### Calculated values of distance to the site's neighbours and change in volume per atom: point defects in crystals that contain nickel

This entry collects distance to the site's neighbours and change in volume per atom for 11 point defects in crystals that contain nickel. The values come from PET-OMat-S calculations carried out in UPET.

```
crystal      crystal structure                                             defect  mean distance to neighbours (Å)  change in volume (%)
FeNi2Pt                   Cmmm                                             25% Pd                             2.64                 4.969
NiCu3Ag2Sn2               Amm2                                             25% Bi                             2.95                 2.973
NiCu                    P4/mmm                         Au-doped, cell of 32 atoms                             2.58                 1.895
NiPd2PtSi4                P4mm  6.25% Sb, −2.4% biaxial strain in the (001) plane                             2.69                 1.753
HfNi2Si2                I4/mmm                         Sc-doped, cell of 25 atoms                             2.98                 0.551
CoNiB2                    Amm2                                            12.5% C                             1.65                 0.104
Zn2Ni3O8                P6_3mc                          N-doped, cell of 26 atoms                             1.88                -0.003
NbAl2Ni                  I-4m2                         Zn-doped, cell of 36 atoms                             2.75                -0.077
Ni7Au                    Fm-3m                         Zn-doped, cell of 32 atoms                             2.49                -1.477
Sc6NiTe2                 P-62m                         Se-doped, cell of 27 atoms                             2.96                -1.521
NaNiO2                    C2/m                                              25% N                             1.93                -2.484
```

The distance to the site's neighbours shows no obvious dependence on the change in volume per atom across the table. In terms of change in volume per atom, FeNi2Pt with 25% Pd comes top with 4.969 % and NaNiO2 with 25% N bottom with -2.484 %.